Crystals of space group I4/mmm and their calculated volume per atom, formation energy and density

This table contains the volume per atom, formation energy and density of 15 crystals of space group I4/mmm. All values were obtained from calculations with optB86b-vdW in VASP.

| crystal | volume per atom (Å³) | formation energy (eV/atom) | density (g/cm³) |
|---|---|---|---|
| Sn4PbSe5 | 27.47 | -0.5100 | 6.509 |
| Sn4PbS5 | 24.72 | -0.6131 | 5.658 |
| Th2BiN2 | 23.00 | -1.6362 | 10.125 |
| BaZn2As2 | 22.82 | -0.6809 | 6.083 |
| BaRh2As2 | 21.11 | -0.8151 | 7.756 |
| Hf2Cu | 18.35 | -0.1667 | 12.684 |
| ZrAl3 | 17.31 | -0.5040 | 4.129 |
| HfAl3 | 17.01 | -0.4069 | 6.330 |
| NbPt2 | 16.24 | -0.6919 | 16.464 |
| Pt2Si | 15.63 | -0.6683 | 14.814 |
| Li2SiN2 | 13.80 | -0.4754 | 1.685 |
| ZrHf2C3 | 12.59 | -1.0463 | 10.646 |
| AlFe2W | 12.37 | -0.2576 | 10.820 |
| Li2CN2 | 11.71 | -0.7747 | 1.529 |
| HfTi2CN2 | 10.53 | -1.6113 | 8.257 |

- Of the crystals in the table, NbPt2 has the highest density (16.464 g/cm³) and Li2CN2 the lowest (1.529 g/cm³).
- No clear connection between the density and the volume per atom can be discerned in these data.
- For any crystal, the density equals the mean atomic mass, in u, divided by the volume per atom, in Å³, multiplied by 1.6605 to obtain a value in g/cm³.
- Among the 4 crystals that contain nitrogen, the density averages 5.399 g/cm³, whereas the remaining crystals average 9.263 g/cm³.